Elastic constant C11, density and mean nearest-neighbour distance of crystals of space group P3m1

For 8 crystals of space group P3m1 I calculated the elastic constant C11, density and mean nearest-neighbour distance with PET-OMAD-S, using UPET, and collected the results below.

| crystal | C11 (GPa) | density (g/cm³) | mean nearest-neighbour distance (Å) |
|---|---|---|---|
| Ta2VMoC2 | 444 | 11.8 | 2.1135 |
| ZrHf2BC2 | 378 | 10.4 | 2.3236 |
| Al5GaAs2N4 | 173 | 4.1 | 1.9978 |
| Zn2Cd4TeS5 | 89 | 4.9 | 2.4460 |
| Mg2Cd4Se5S | 69 | 4.8 | 2.5804 |
| KAu3IN | 53 | 7.8 | 2.3890 |
| SnPb3 | 45 | 7.7 | 2.9388 |
| CaPb2BiAs | 45 | 7.8 | 3.0565 |

There is a rough inverse trend. A higher elastic constant C11 usually comes with a smaller mean nearest-neighbour distance. Compare Ta2VMoC2 and Al5GaAs2N4: Ta2VMoC2 has an elastic constant C11 of 444 GPa and Al5GaAs2N4 one of 173 GPa, so Ta2VMoC2 has the higher elastic constant C11. Its mean nearest-neighbour distance is larger, though: 2.1135 Å for Ta2VMoC2, 1.9978 Å for Al5GaAs2N4.